# Table of calculated formation energy and volume per atom for crystals of two elements

Calculations with UPET at the PET-MAD-S 1.6 level yielded the formation energy and volume per atom reported below for 9 crystals of two elements. The mean atomic mass given in the table follows from the composition alone and does not depend on the calculations.

| crystal | formation energy (eV/atom) | volume per atom (Å³) | mean atomic mass (u) |
|---|---|---|---|
| InAu3 (Cu3Au type) | -0.100 | 18.562 | 176.4 |
| Ca2N (R-3m) | -0.905 | 23.839 | 31.4 |
| HfZn2 (cubic Laves) | -0.271 | 15.943 | 103.1 |
| Si5C7 (Cm) | 0.419 | 10.577 | 18.7 |
| AlAg (CsCl type) | 0.055 | 16.590 | 67.4 |
| GeC (wurtzite) | 0.359 | 11.925 | 42.3 |
| MgCu2 (cubic Laves) | -0.141 | 14.031 | 50.5 |
| CdTe (zinc blende) | -0.582 | 35.207 | 120.0 |
| SrSi (Cmcm) | -0.561 | 27.747 | 57.9 |

Across the table, the volume per atom generally runs opposite to the formation energy: where the formation energy is higher, the volume per atom is usually smaller. This trend does not hold for every pair, however. Of InAu3 and HfZn2, InAu3 has the higher formation energy (-0.100 eV/atom against -0.271 eV/atom), yet its volume per atom (18.562 Å³) is larger than that of HfZn2 (15.943 Å³).